### Band gaps of crystals that contain aluminium

Using GPAW 26.7.0, the band gaps were calculated at the PBEsol+D3(BJ) level for 12 crystals that contain aluminium, and the values are summarised in the following table. The structures were not relaxed in this step but had already been optimised with PBEsol. Mean atomic masses were computed from the chemical formulae and do not depend on the calculations. Band gaps calculated with PBEsol+D3(BJ) are usually smaller than measured ones.

| crystal | mean atomic mass (u) | band gap (eV) |
|---|---|---|
| AlGaO3 (R32) | 28.94 | 4.02 |
| AlGaO3 (R-3c) | 28.94 | 3.03 |
| AlGa2N3 (P3m1) | 34.74 | 2.40 |
| AlGa2InS6 (Cm) | 47.36 | 1.39 |
| Al2GaAs2P (P3m1) | 50.75 | 1.17 |
| Al2Ga2As3P (Cm) | 56.14 | 1.04 |
| AlAuO2 (P6_3/mmc) | 63.99 | 0.73 |
| AlGaPN (P3m1) | 35.42 | 0.00 |
| AlGaIn2As4 (P3m1) | 78.25 | 0.00 |
| Al3GaB2Sb6 (P31m) | 75.24 | 0.00 |
| Al4SbAsN2 (P3m1) | 41.58 | 0.00 |
| Al3SbAs3P (Pm) | 57.31 | 0.00 |

Broadly speaking, the mean atomic mass and the band gap move in opposite directions: where the former is higher, the latter is usually smaller. Al2Ga2As3P and AlGaPN depart from this pattern: with 56.14 u against 35.42 u, Al2Ga2As3P has the higher mean atomic mass, yet its band gap of 1.04 eV is larger than the 0.00 eV found for AlGaPN. AlAuO2 also departs from the trend when compared with Al4SbAsN2, as it combines a higher mean atomic mass (63.99 u versus 41.58 u) with a larger band gap (0.73 eV versus 0.00 eV). The 3 crystals that contain oxygen have a mean band gap of 2.59 eV, compared with 0.67 eV for the remainder.